Calculated transverse speed of sound and bulk modulus for crystals that contain zinc

For 10 crystals that contain zinc, the table gives the transverse speed of sound and bulk modulus as calculated in MACE 0.3.16 at the MACE-MPA-0 level.

| crystal | transverse speed of sound (km/s) | bulk modulus (GPa) |
|---|---|---|
| Zn3CdSi2Ge2O12 (P1) | 4.201 | 205.67 |
| Mn2ZnFeC (P4/mmm) | 3.548 | 158.52 |
| Sr2ZnTeO6 (Fm-3m) | 3.227 | 120.06 |
| ZnFe3N (Pm-3m) | 3.226 | 165.31 |
| MgZn2O3 (P3m1) | 3.045 | 125.28 |
| ZnCdGe4O10 (Amm2) | 3.036 | 136.32 |
| Zn7SeS6 (Imm2) | 2.699 | 68.68 |
| MgZn4CuO6 (P3m1) | 2.628 | 127.49 |
| Mg5ZnTeSe3S2 (Pm) | 2.328 | 47.44 |
| Zn2CdHgS4 (Cm) | 2.035 | 57.05 |

The bulk modulus ranges from 47.44 GPa for Mg5ZnTeSe3S2 to 205.67 GPa for Zn3CdSi2Ge2O12. The transverse speed of sound and the bulk modulus tend to rise together: a higher transverse speed of sound usually comes with a higher bulk modulus. Sr2ZnTeO6 and ZnCdGe4O10 go against this tendency. Sr2ZnTeO6 has the higher transverse speed of sound (3.227 km/s against 3.036 km/s), yet its bulk modulus is lower: 120.06 GPa against 136.32 GPa.